The table lists the lattice parameter c, maximum atomic spin moment and band gap on the k-point mesh of 9 crystals of space group P4_2/mbc, calculated with PBE+U in VASP. Gaps under 0.1 eV are given as zero.

| crystal | c (Å) | max. spin moment of an atom (μB) | gap on the k-point mesh (eV) |
|---|---|---|---|
| NiSb2O4 | 6.058 | 1.79 | 2.33 |
| NiAs2O4 | 5.776 | 1.79 | 2.78 |
| CoBi2O4 | 6.472 | 2.71 | 1.61 |
| VGe2O4 | 5.884 | 1.08 | 0.71 |
| VPb2O4 | 6.199 | 1.05 | 1.47 |
| CoSb2O4 | 6.106 | 2.72 | 2.00 |
| VSn2O4 | 6.078 | 1.09 | 0.77 |
| NiBi2O4 | 6.377 | 1.78 | 1.98 |
| CoP2O4 | 5.487 | 2.73 | 1.87 |

Sorted by maximum atomic spin moment, the crystals show no systematic order in lattice parameter c. CoBi2O4 has the largest lattice parameter c in the table (6.472 Å). The smallest lattice parameter c is found for CoP2O4 (5.487 Å). The members of the series NiAs2O4 5.776 Å, NiSb2O4 6.058 Å, NiBi2O4 6.377 Å differ in a single element, taken from successive periods of one group. The lattice parameter c grows from each member to the next.